# Gap between filled and empty levels and maximum atomic spin moment in a set of point defects in crystals that contain zirconium

For this part of the report we calculated the gap between filled and empty levels and maximum atomic spin moment of 9 point defects in crystals that contain zirconium using r2SCAN in VASP, and the results are collected in the table.

| crystal | crystal structure | defect | gap between filled and empty levels (eV) | max. spin moment of an atom (μB) |
|---|---|---|---|---|
| La4Zr3HfO14 | R-3m | H-doped, cell of 44 atoms | 0.89 | 0.17 |
| ZrO2 | P2_1/c | Ag-doped, cell of 24 atoms | 0.63 | 0.30 |
| Y2Zr2O7 | Fd-3m | Zr vacancy, cell of 43 atoms | 0.15 | 0.60 |
| ZrTiO4 | C2/m | Nb-doped, cell of 36 atoms | 0.02 | 0.34 |
| ZrHfSe4 | – | Zr vacancy, sheet, cell of 23 atoms | 0.00 | 0.28 |
| ZrVF6 | Fm-3m | V vacancy, cell of 31 atoms | 0.00 | 2.28 |
| Cs2ZrI3Br3 | R3m | Cs vacancy (site 2 of 2), cell of 35 atoms | 0.00 | 0.06 |
| Zr3SiO8 | Cmmm | Zr vacancy (site 1 of 2), cell of 23 atoms | 0.00 | 0.76 |
| NaLaZr2O6 | Imm2 | La vacancy, cell of 39 atoms | 0.00 | 0.26 |

The largest maximum atomic spin moment we found belongs to the V vacancy in ZrVF6, at 2.28 μB. The smallest belongs to the Cs vacancy in Cs2ZrI3Br3, at 0.06 μB. In this table we could not see any clear relation between the gap between filled and empty levels and the maximum atomic spin moment.